Below are 18 oxygen vacancies in crystals that contain oxygen, each with its defect formation energy, outward shift of the neighbours and gap between filled and empty levels as calculated with PBE in VASP.

| crystal | crystal structure | defect | defect formation energy (eV) | mean outward shift of neighbours (Å) | gap between filled and empty levels (eV) |
|---|---|---|---|---|---|
| In2O3 | R-3c | O vacancy, cell of 29 atoms | 3.62 | -0.051 | 0.0 |
| PdO | P4_2/mmc | O vacancy, cell of 31 atoms | 1.24 | -0.172 | 0.0 |
| Li2V3MnO8 | R3m | O vacancy (next to 1 Mn and 3 V), cell of 27 atoms | 4.81 | -0.020 | 0.1 |
| Mg4MnO5 | R-3m | O vacancy (site 3 of 3), cell of 39 atoms | 6.62 | 0.017 | 0.2 |
| MgZn4Cd3O8 | P3m1 | O vacancy (site 5 of 8), cell of 47 atoms | 3.25 | -0.120 | 0.4 |
| GaInCdO4 | Imma | O vacancy (next to 1 Cd, 1 Ga and 2 In), cell of 27 atoms | 3.35 | -0.100 | 0.4 |
| Zr2HfTiO8 | I-4 | O vacancy (4-fold site), cell of 23 atoms | 5.52 | -0.127 | 0.6 |
| LaYNb2O8 | C2 | O vacancy (site 1 of 4), cell of 23 atoms | 5.69 | -0.003 | 0.9 |
| Cd3SiO5 | P4/nmm | O vacancy (2-fold site), cell of 35 atoms | 4.34 | -0.076 | 1.0 |
| Mg2Sn3O8 | P6_3mc | O vacancy (next to 3 Sn), cell of 25 atoms | 3.77 | -0.046 | 1.1 |
| CuScO2 | P6_3/mmc | O vacancy, cell of 31 atoms | 5.26 | -0.364 | 1.6 |
| Mg2ZnCdO4 | Pm | O vacancy (next to 1 Cd, 1 Mg and 2 Zn), cell of 31 atoms | 3.37 | -0.069 | 1.7 |
| MgZn5O6 | P31m | O vacancy (site 2 of 3), cell of 35 atoms | 3.74 | -0.186 | 1.8 |
| SiGeSn2O8 | Cmm2 | O vacancy (site 2 of 4), cell of 23 atoms | 3.66 | 0.234 | 2.0 |
| AlGaO3 | Cm | O vacancy (site 2 of 6), cell of 29 atoms | 6.27 | -0.028 | 2.0 |
| In2Si2O7 | C2/m | O vacancy (site 2 of 3), cell of 32 atoms | 5.13 | -0.336 | 2.3 |
| KCaCO3F | P-6m2 | O vacancy, cell of 27 atoms | 4.56 | -0.248 | 3.2 |
| MgO | R-3m | O vacancy, −2.4% biaxial strain in the (111) plane, cell of 31 atoms | 1.33 | 0.004 | 3.3 |

Same defect formation energy within a small margin, 3.62 eV for the O vacancy in In2O3 and 3.66 eV for the O vacancy in SiGeSn2O8, but a clear gap in gap between filled and empty levels: 0.0 eV and 2.0 eV. Between the defect formation energy and the gap between filled and empty levels there is no clear pattern here. These are neutral defects. Atoms removed or added are exchanged with the pure elements.